## Crystals that contain antimony: mean nearest-neighbour distance, density of states near the Fermi level and density

This screening covers 13 crystals that contain antimony. For each crystal, the mean nearest-neighbour distance, density of states near the Fermi level and density were computed at the PBEsol level using Quantum ESPRESSO 7.5.

| crystal | structure | mean nearest-neighbour distance (Å) | DOS within 0.2 eV of the Fermi level (states/eV per atom) | density (g/cm³) |
|---|---|---|---|---|
| BaNa6Sb | R-3m | 3.31 | 0.6 | 2.28 |
| BaHfSb2 | I4/mmm | 3.12 | 0.8 | 7.56 |
| CdSb | rock salt | 2.95 | 0.5 | 7.57 |
| Al3InSb4 | Pm-3m | 2.89 | 0.6 | 5.85 |
| ZrSb | rock salt | 2.89 | 0.6 | 7.34 |
| MgAuSb | half-Heusler | 2.79 | 0.2 | 8.49 |
| Ga2InBi2Sb | P3m1 | 2.72 | 0.1 | 6.71 |
| Zr4Al2SbP | Pm | 2.66 | 0.3 | 6.22 |
| PdSnSb2 | R3m | 2.65 | 0.4 | 6.50 |
| Rh4SbAs | R-3m | 2.47 | 0.4 | 10.22 |
| GaNi2Sb | Pmn2_1 | 2.42 | 0.3 | 8.69 |
| GaSbP2 | R3m | 2.42 | 0.2 | 4.18 |
| NaSbO3 | cubic perovskite | 2.13 | 0.2 | 5.28 |

The data give no sign of a systematic connection between mean nearest-neighbour distance and density. The density of Rh4SbAs is the highest in this set, at 10.22 g/cm³. At the other end, BaNa6Sb has a density of 2.28 g/cm³.